Table of transverse speed of sound and mean nearest-neighbour distance for crystals that contain titanium

Calculations with optB88-vdW in CP2K gave the transverse speed of sound and mean nearest-neighbour distance of 8 crystals that contain titanium, which are collected in the table below.

```
crystal           structure  transverse speed of sound (km/s)  mean nearest-neighbour distance (Å)
CaTiO3     cubic perovskite                               5.3                               2.0987
SrTiO3     cubic perovskite                               4.8                               2.1299
TiC               rock salt                               6.1                               2.1692
BaTiO3     cubic perovskite                               4.3                               2.1822
Ba2TiSnO6             Fm-3m                               3.9                               2.1935
TiTaC2               P4/mmm                               4.7                               2.2014
TiB               rock salt                               4.4                               2.2677
TiPdSn         half-Heusler                               2.4                               2.7031
```

Crystals with a higher transverse speed of sound tended to have a smaller mean nearest-neighbour distance. This tendency did not hold for TiTaC2 and BaTiO3. Although TiTaC2 had the higher transverse speed of sound (4.7 km/s against 4.3 km/s), its mean nearest-neighbour distance of 2.2014 Å was larger than the 2.1822 Å of BaTiO3. Along the series CaTiO3 2.0987 Å, SrTiO3 2.1299 Å, BaTiO3 2.1822 Å, where one element was exchanged for its heavier neighbour in the group, the mean nearest-neighbour distance rose throughout.